Point defects in crystals that contain zirconium, calculated defect formation energy, maximum shift of a host atom and outward shift of the neighbours

The following table contains calculated values of the defect formation energy, maximum shift of a host atom and outward shift of the neighbours for 6 point defects in crystals that contain zirconium. The calculations were carried out in the unnamed plane-wave code with r2SCAN.

| crystal | crystal structure | defect | defect formation energy (eV) | max. shift of a host atom (Å) | mean outward shift of neighbours (Å) |
|---|---|---|---|---|---|
| Ba2ZrTiO6 | Fm-3m | O vacancy, cell of 39 atoms | 6.4 | 0.099 | 0.087 |
| ZrSi2 | Cmcm | Zr vacancy, cell of 29 atoms | 2.0 | 0.185 | −0.114 |
| Zr2HfTiSi4 | Pm | Ti-on-Zr antisite (site 2 of 2), cell of 32 atoms | 0.4 | 0.068 | −0.049 |
| ZrHf2TiC2N2 | P4/mmm | Ti vacancy, cell of 31 atoms | 4.1 | 0.163 | 0.147 |
| ZrHfTi4N6 | C2/m | Ti vacancy (site 1 of 2), cell of 23 atoms | 3.2 | 0.103 | 0.090 |
| Zr2W2C3 | R3m | W vacancy (site 1 of 2), cell of 27 atoms | 3.3 | 0.259 | 0.036 |

In this set, the maximum shift of a host atom is largest for the W vacancy in Zr2W2C3 and smallest for the Ti-on-Zr antisite in Zr2HfTiSi4, with values of 0.259 Å and 0.068 Å. The defect formation energy and the maximum shift of a host atom do not appear to be related in any clear way here. Averaged over the 3 crystals that contain hafnium, the maximum shift of a host atom is 0.111 Å, and averaged over the others, 0.181 Å.

For the defect energies, neutral defects were assumed, and atoms were taken as exchanged with the pure elements.